# Films that contain boron compared by electron affinity and ionisation energy

This entry collects the electron affinity and ionisation energy of 11 films that contain boron. All values come from r2SCAN calculations run in VASP 6.6.1. Atomic positions and cells were taken from a prior relaxation with PBEsol.

```
crystal         crystal structure                     film  electron affinity (eV)  ionisation energy (eV)
ScBSe3(100)                 I-4m2                    7.2 Å                   5.691                   5.817
VBS4(100)                     I-4                    5.0 Å                   5.330                   6.106
B2PN(11-20)                   R3m                   10.1 Å                   4.755                   4.792
BAs(110)                        –  14 Å, As at the surface                   4.718                   5.265
B4As3N(110)                     –   14 Å, N at the surface                   4.545                   4.712
AlB2PN2(100)                 Imm2                    8.0 Å                   4.221                   4.252
AlBSbAs(11-20)                R3m                    5.8 Å                   4.219                   4.351
AlBAs2(11-20)                 R3m                    3.7 Å                   3.943                   5.728
AlInB2Sb4(010)                 Cm                    6.1 Å                   3.900                   4.043
LaBO3(010)                      –    8 Å, O at the surface                   2.526                   6.572
BN(11-20)                wurtzite                    8.9 Å                   2.483                   6.889
```

The highest ionisation energy in the set belongs to BN(11-20) (6.889 eV), and the lowest belongs to AlInB2Sb4(010) (4.043 eV). Whatever the ionisation energy, the electron affinity varies without any evident dependence on it in this set. With an ionisation energy of 5.817 eV for ScBSe3(100) and 5.728 eV for AlBAs2(11-20), the two are close in this respect, whereas the electron affinity is 5.691 eV for ScBSe3(100) and 3.943 eV for AlBAs2(11-20). A mean ionisation energy of 4.593 eV is found for the 4 crystals that contain aluminium, compared with 5.736 eV for all other entries.